# Calculated values: densities of crystals that contain phosphorus

The following table gives calculated densities for 9 crystals that contain phosphorus. The calculations used SevenNet-0 as implemented in SevenNet. Mean atomic masses in the table follow from the formulas and are not outputs of the calculations.

| crystal | structure | density (g/cm³) | mean atomic mass (u) |
|---|---|---|---|
| Nb4As3P | Cm | 7.419 | 78.4 |
| InCo4P | P-6m2 | 8.707 | 63.6 |
| AlGaIn2P4 | Cm | 3.963 | 56.3 |
| Zn3P2 | Pn-3m | 4.594 | 51.6 |
| Al2Ga3InP6 | P3m1 | 3.596 | 47.0 |
| InBP2 | P3m1 | 4.442 | 46.9 |
| MnP | NiAs type | 5.364 | 43.0 |
| Al4AsP3 | R3m | 2.670 | 34.5 |
| Li6AsPO8 | P23 | 2.753 | 17.2 |

Crystals with a higher density generally have a higher mean atomic mass as well. One departure from the trend concerns MnP and AlGaIn2P4. The density is 5.364 g/cm³ for MnP and 3.963 g/cm³ for AlGaIn2P4, while the mean atomic mass is 43.0 u and 56.3 u respectively, so the mean atomic mass of MnP is lower. AlGaIn2P4 is less dense than MnP despite its heavier atoms. Each atom occupies more space, 23.6 Å³ compared with 13.3 Å³, and this accounts for the difference.